### Computed volume per atom and density for a set of crystals of three elements

We compute the volume per atom and density of 14 crystals of three elements with PW91, using SIESTA, and collect the results in the table below.

```
crystal	structure	volume per atom (Å³)	density (g/cm³)
ZrTi7N4	Cm	12.959	5.150
Ga2InN3	Cm	13.271	6.179
InAlN2	P3m1	13.436	5.247
Al3CoCu	P3m1	14.375	4.700
InCu7O4	P2/m	14.406	5.990
Ir4SiGe	P-6m2	14.439	16.668
HfTi3Si4	Pmn2_1	15.611	5.777
CaZn2Cu3	Cmmm	16.181	6.183
Ca2HN	P-3m1	16.422	2.406
Co2AuSn	P-6m2	17.113	10.517
Ga2InP3	P3m1	23.045	4.170
AlIn4P5	I-4	25.562	4.165
Si5Ge8Pb3	Pmm2	26.375	5.285
Pb8Se5S3	C2/m	29.323	7.605
```

The largest volume per atom belongs to Pb8Se5S3 (29.323 Å³) and the smallest volume per atom to ZrTi7N4 (12.959 Å³). Across the table, the density gives no clear indication of the volume per atom. We obtain the density by dividing the mean atomic mass (in u) by the volume per atom (in Å³) and multiplying the result by 1.6605 to convert to g/cm³. The volume per atom separates InAlN2 (13.436 Å³) from Si5Ge8Pb3 (26.375 Å³), even though their density nearly matches (5.247 g/cm³ and 5.285 g/cm³).